Using UPET 0.3.1 at the PET-OMat-S level, we have calculated the longitudinal speed of sound, volume per atom, shear modulus and Debye temperature of 12 crystals of space group Pm, and the table below sets them side by side.

| crystal | longitudinal speed of sound (km/s) | volume per atom (Å³) | shear modulus (GPa) | elastic Debye temperature (K) |
|---|---|---|---|---|
| Co2Cu3IrWMo | 4.86 | 12.895 | 66 | 328.13 |
| Ni3PdGe4 | 4.85 | 14.416 | 48 | 332.30 |
| Ti3CrCN3 | 9.39 | 9.422 | 169 | 864.68 |
| CoRu3Si3Ge | 6.35 | 13.556 | 93 | 477.15 |
| Mg4TeSe2S | 4.53 | 27.581 | 15 | 246.09 |
| Zr2TiNiSi4 | 6.18 | 15.621 | 55 | 424.95 |
| Al2GaTe2S2 | 3.29 | 26.499 | 14 | 208.79 |
| TiNiW2Ge8 | 4.77 | 16.307 | 67 | 357.05 |
| SiGeSnN4 | 6.60 | 13.301 | 51 | 456.16 |
| HfNiPd2Si4 | 4.98 | 15.149 | 42 | 316.22 |
| Ti3IrSi4 | 6.23 | 14.534 | 69 | 447.26 |
| Si7Sn | 6.96 | 22.061 | 50 | 483.10 |

In most cases, a crystal with a higher shear modulus has a smaller volume per atom, though this should be read as a tendency rather than a strict rule. Looking closely, TiNiW2Ge8 and Ni3PdGe4 do not fit the pattern. The shear modulus is 67 GPa for TiNiW2Ge8 and 48 GPa for Ni3PdGe4, while the volume per atom is 16.307 Å³ for TiNiW2Ge8 and 14.416 Å³ for Ni3PdGe4, so the volume per atom of TiNiW2Ge8 is larger. Of the crystals in the table, Mg4TeSe2S has the largest volume per atom, 27.581 Å³, and Ti3CrCN3 the smallest, 9.422 Å³.